# Density and formation energy for a set of crystals that contain antimony

This entry collects 19 crystals that contain antimony. For each one, the density and formation energy were calculated with PBE, and the runs were done in CP2K.

| crystal | density (g/cm³) | formation energy (eV/atom) |
|---|---|---|
| CoSb2 (Pnnm) | 8.0 | -0.052 |
| SnSb (WC type) | 7.0 | 0.186 |
| CsAu3SbCl (P3m1) | 6.8 | -0.316 |
| Bi2Sb2Te5Se (Pm) | 6.6 | -0.189 |
| LiMgPdSb (F-43m) | 6.0 | -0.562 |
| Ba2ZnBiSb (Ima2) | 5.8 | -0.833 |
| AlSb (Immm) | 5.2 | 0.059 |
| Ba2ZnSb2 (Ibam) | 5.2 | -0.897 |
| AlGa3Sb4 (P3m1) | 4.9 | -0.165 |
| AlIn3Sb3P (Pmm2) | 4.9 | -0.147 |
| LiZr2SbO6 (P4/mmm) | 4.8 | -2.319 |
| Ge2BiSb3S8 (C222) | 4.8 | -0.141 |
| AlInSbAs (Pmm2) | 4.7 | -0.213 |
| GaIn5SbP5 (P3m1) | 4.7 | -0.217 |
| YGaSb2 (P3m1) | 4.6 | -0.304 |
| CsSb2Se6 (Fd-3m) | 4.4 | -0.149 |
| NaSnSb (P4/nmm) | 4.2 | -0.124 |
| Al3SbAs2 (C222) | 3.8 | -0.376 |
| AlSbP2Cl2 (P2/m) | 3.4 | -0.315 |

- The density does not appear to depend in any clear way on the formation energy for these crystals.
- CsAu3SbCl and AlSbP2Cl2 have nearly the same formation energy (-0.316 eV/atom and -0.315 eV/atom), but their densities differ clearly: 6.8 g/cm³ against 3.4 g/cm³.
- Of all entries, CoSb2 has the highest density (8.0 g/cm³) and AlSbP2Cl2 has the lowest density (3.4 g/cm³).